## Table of formation energy, volume per atom and density for crystals that contain phosphorus

This page collects 15 crystals that contain phosphorus together with their formation energy, volume per atom and density, which we calculated with SevenNet-0 using SevenNet 0.13.0. While the other values are calculated, the mean atomic mass is read off from the composition given by the formula.

```
crystal,formation energy (eV/atom),volume per atom (Å³),mean atomic mass (u),density (g/cm³)
In7As2P3N2 (Cm),-0.0261,23.68,76.8,5.4
KMnP (P4/nmm),-0.4673,25.58,41.7,2.7
In3As2P (C222_1),-0.2229,28.34,87.5,5.1
AlPO4 (P3_121),-2.6956,13.77,20.3,2.5
FeP4 (C2/c),-0.4100,14.67,35.9,4.1
Al2AsP (R3m),-0.5702,22.11,40.0,3.0
Al2SbP (P4/mmm),-0.0724,20.14,51.7,4.3
Rb2NbAsP (Immm),-0.2172,30.64,73.9,4.0
Mg3P2 (Pn-3m),-0.5213,22.14,27.0,2.0
HgRuP2 (R3m),0.0054,21.24,90.9,7.1
Ca3PCl3 (Pm-3m),-2.0690,26.82,36.8,2.3
ScAl2GaP4 (P4/mmm),-0.6273,17.18,36.6,3.5
CuGeP2 (Ama2),0.0264,19.26,49.5,4.3
Ga3As2P (Imm2),-0.3762,22.69,65.0,4.8
Ga2Sb2As3P (R3m),-0.0814,27.95,79.8,4.7
```

Sorting the table by formation energy shows the density mostly rising with it, so crystals with a higher formation energy usually have a higher density. CuGeP2 and In3As2P break the pattern: CuGeP2 has the higher formation energy of the two (0.0264 eV/atom versus -0.2229 eV/atom), and still its density (4.3 g/cm³) is lower than that of In3As2P (5.1 g/cm³).

Likewise, Al2SbP has a higher formation energy than Ga3As2P, with -0.0724 eV/atom against -0.3762 eV/atom, and still its density of 4.3 g/cm³ is lower than the 4.8 g/cm³ found for Ga3As2P. The formation energy ranges from -2.6956 eV/atom for AlPO4 up to 0.0264 eV/atom for CuGeP2.

These results say nothing about whether every crystal listed here can be synthesised, and some are known only from calculations.